### Table of calculated ionisation energy and band gap: films with (010) faces that contain oxygen

The table lists the ionisation energy and band gap of 20 films with (010) faces that contain oxygen, calculated with HSE06@PBE in GPAW 26.7.0. Before these calculations, we relax all crystal structures with PBE.

```
crystal         crystal structure                     film  ionisation energy (eV)  band gap (eV)
ZrHfO4(010)                P2_1/m                    7.2 Å                    7.17           5.52
RbAlO2(010)                Pna2_1                   11.9 Å                    5.84           4.38
SnSiO4(010)                  Cmmm                    6.5 Å                    8.87           3.17
Cd2SnO4(010)                 Pbam                   15.2 Å                    7.12           1.73
MgZn3O4(010)                 Amm2                   11.9 Å                    6.31           0.20
MgBe3O4(010)                   Cm                    7.1 Å                    7.20           5.56
HfGeO4(010)                  Cmmm                   13.4 Å                    8.70           3.03
ZrO2(010)                  P2_1/c                   10.5 Å                    4.85           3.51
MgZnO2(010)                Pmc2_1                    5.7 Å                    7.85           4.06
Ga2SiGeO7(010)                 Cm                    4.1 Å                    7.49           2.13
TaNbO5(010)                P2_1/m                    5.8 Å                    7.44           4.30
ZrGeO4(010)                  Cmmm                   10.1 Å                    8.23           2.47
MgSn2O3(010)               P2_1/m                    4.0 Å                    5.60           3.44
Zr2SO3(010)                     –   10 Å, S at the surface                    7.62           3.60
Zr2SeO3(010)                    –  10 Å, Se at the surface                    6.97           3.02
HfO2(010)                  P2_1/c                    5.2 Å                    5.13           3.46
TaGaO4(010)                Pmc2_1                   15.0 Å                    8.84           4.68
ZnWO4(010)                   P2/c                   17.5 Å                    8.47           4.75
Si3GeO8(010)                 Cmmm                    9.1 Å                    8.93           4.03
TeO2(010)              P2_12_12_1                    7.7 Å                    6.83           4.34
```

We find no clear link between the ionisation energy and the band gap in this set. ZrHfO4(010) and Cd2SnO4(010) have nearly the same ionisation energy (7.17 eV and 7.12 eV) but clearly different values of the band gap (5.52 eV and 1.73 eV).